Survey of mean nearest-neighbour distance and density across crystals of space group Pm

Listed below are the mean nearest-neighbour distance and density of 6 crystals of space group Pm, as obtained from calculations at the r2SCAN level with the unnamed plane-wave code. The mean atomic mass given in the table is not a calculated quantity. It follows directly from the chemical formula.

```json
[
  {"crystal": "YGa3N4", "mean nearest-neighbour distance (Å)": 1.97, "density (g/cm³)": 5.69, "mean atomic mass (u)": 44.3},
  {"crystal": "Si5Ge5SnC", "mean nearest-neighbour distance (Å)": 2.26, "density (g/cm³)": 4.31, "mean atomic mass (u)": 52.9},
  {"crystal": "TiTaNbCN2", "mean nearest-neighbour distance (Å)": 2.09, "density (g/cm³)": 8.85, "mean atomic mass (u)": 60.3},
  {"crystal": "Ta2AlCN2", "mean nearest-neighbour distance (Å)": 2.07, "density (g/cm³)": 10.61, "mean atomic mass (u)": 71.5},
  {"crystal": "Ga7SbAs8", "mean nearest-neighbour distance (Å)": 2.47, "density (g/cm³)": 5.23, "mean atomic mass (u)": 75.6},
  {"crystal": "AlIn5Sb4As2", "mean nearest-neighbour distance (Å)": 2.68, "density (g/cm³)": 5.37, "mean atomic mass (u)": 103.2}
]
```

The largest mean nearest-neighbour distance in the table belongs to AlIn5Sb4As2, with 2.68 Å. At the other end of the range lies YGa3N4, with 1.97 Å. Crystals with a larger mean nearest-neighbour distance tend to have a higher mean atomic mass as well, although the trend is not without exceptions. One departure from the trend concerns Si5Ge5SnC and Ta2AlCN2. With 2.26 Å against 2.07 Å, Si5Ge5SnC has the larger mean nearest-neighbour distance, but its mean atomic mass (52.9 u) is lower than that of Ta2AlCN2 (71.5 u).